**Computed band gaps of crystals that contain iodine**

Below are calculated band gaps for 10 crystals that contain iodine. The calculations used r2SCAN and ran in the unnamed plane-wave code. Unlike the other values, the mean atomic mass is fixed by the formula alone.

```
crystal           mean atomic mass (u)  band gap (eV)
NiI2 (R-3m)                     104.16           0.81
YbI2 (CdI2 type)                142.28           1.06
CuI (Cmcm)                       95.22           1.41
HgI2 (P4_2/nmc)                 151.46           1.72
AuI (P4_2/ncm)                  161.94           1.97
CuI (P4/nmm)                     95.22           2.09
CuI (P-3m1)                      95.22           2.14
LaI3 (Cmcm)                     129.90           2.35
GeI4 (Pa-3)                     116.05           2.35
CdI2 (P3m1)                     122.07           2.78
```

The band gap ranges from 0.81 eV for NiI2 up to 2.78 eV for CdI2. In this set, the band gap does not track the mean atomic mass. The two seem unrelated.